We calculated the Young's modulus and mean nearest-neighbour distance of 7 crystals that contain platinum with rev-vdW-DF2, using VASP. The results are shown in the table below.

```
crystal       structure  Young's modulus (GPa)  mean nearest-neighbour distance (Å)
Zr2PtS6           P-31m                     35                                 2.47
PtTe2         CdI2 type                     88                                 2.72
PtRu3        Cu3Au type                    487                                 2.70
ScPtSb     half-Heusler                    141                                 2.75
HfPtSi     half-Heusler                    175                                 2.63
NbPtSe2S2          P3m1                     71                                 2.49
TaPtSe4           P-3m1                     62                                 2.57
```

In this table, a larger mean nearest-neighbour distance mostly comes with a higher Young's modulus. We should read this as a tendency, since not every pair of crystals follows it. One exception is given by PtTe2 and HfPtSi, with values of mean nearest-neighbour distance of 2.72 Å and 2.63 Å and values of Young's modulus of 88 GPa and 175 GPa. Here the crystal with the larger mean nearest-neighbour distance, PtTe2, has the lower Young's modulus. Of all the crystals in the table, ScPtSb has the largest mean nearest-neighbour distance, at 2.75 Å, and Zr2PtS6 has the smallest mean nearest-neighbour distance, at 2.47 Å.